Calculated mean nearest-neighbour distance and surface energy of films that contain selenium

The table below lists the mean nearest-neighbour distance and surface energy of 9 films that contain selenium, all calculated at the MACE-MPA-0 level with MACE.

| crystal | crystal structure | film | mean nearest-neighbour distance (Å) | surface energy (J/m²) |
|---|---|---|---|---|
| PtTeSe(11-20) | P3m1 | 9.8 Å | 2.519 | 0.715 |
| Mg3HgSe2S2(11-20) | P3m1 | 10.4 Å | 2.485 | 0.369 |
| Co2SeC(100) | Pmn2_1 | 7.0 Å | 1.934 | 0.625 |
| CdSnSe2(110) | P4/mmm | 5.8 Å | 2.769 | 0.153 |
| Fe2GeSeS2(010) | Pc | 16.9 Å | 2.218 | 0.929 |
| ZnCd2TeSe2(11-20) | P3m1 | 6.6 Å | 2.575 | 0.261 |
| Ga2AgAsSe2(100) | I-4m2 | 6.0 Å | 2.469 | 0.405 |
| SnPb2Te2Se(11-20) | P-3m1 | 8.9 Å | 2.949 | 0.191 |
| K4ZnSeC(11-20) | R3m | 13.8 Å | 2.638 | 0.192 |

A higher surface energy tends to go with a smaller mean nearest-neighbour distance in this table. Compare PtTeSe(11-20) with Ga2AgAsSe2(100). With 0.715 J/m² against 0.405 J/m², PtTeSe(11-20) has a higher surface energy, yet its mean nearest-neighbour distance of 2.519 Å is larger than the 2.469 Å of Ga2AgAsSe2(100). Of the crystals in the table, Fe2GeSeS2(010) has the highest surface energy, at 0.929 J/m², and CdSnSe2(110) the lowest, at 0.153 J/m².